Mean nearest-neighbour distance, density and formation energy of crystals that contain tungsten

Mean nearest-neighbour distance, density and formation energy of 12 crystals that contain tungsten, from PET-OMat-S calculations in UPET.

```
crystal     structure  mean nearest-neighbour distance (Å)  density (g/cm³)  formation energy (eV/atom)
CuW3       Cu3Au type                                 2.77           16.913                        0.29
TiWN2           P-6m2                                 2.16           10.721                       -1.07
Zn3WN4         Pmn2_1                                 1.95            7.179                       -0.30
Re3W           P4/mmm                                 2.72           20.003                        0.22
Ta2Co9W           R3m                                 2.49           12.573                       -0.20
Ta3WMo2N6          P3                                 2.06           12.385                       -0.80
NiW2         fluorite                                 2.50           14.762                        0.77
WMoC            I-4m2                                 2.07           12.772                       -0.01
W2Si3Ge          Amm2                                 2.63           10.308                       -0.21
NbW2        CdI2 type                                 2.79           15.211                       -0.05
NbW4             R-3m                                 2.76           16.647                       -0.05
HfAlW           P-6m2                                 2.74           12.040                        0.18
```

Formation energy ranges from -1.07 eV/atom for TiWN2 to 0.77 eV/atom for NiW2. Where density is higher, formation energy is mostly higher as well. Against the trend, NbW2 has a higher density than HfAlW, 15.211 g/cm³ against 12.040 g/cm³, while its formation energy of -0.05 eV/atom is lower than the 0.18 eV/atom of HfAlW. Crystals that contain nitrogen (3 of them) average -0.72 eV/atom in formation energy, against 0.10 eV/atom for the others.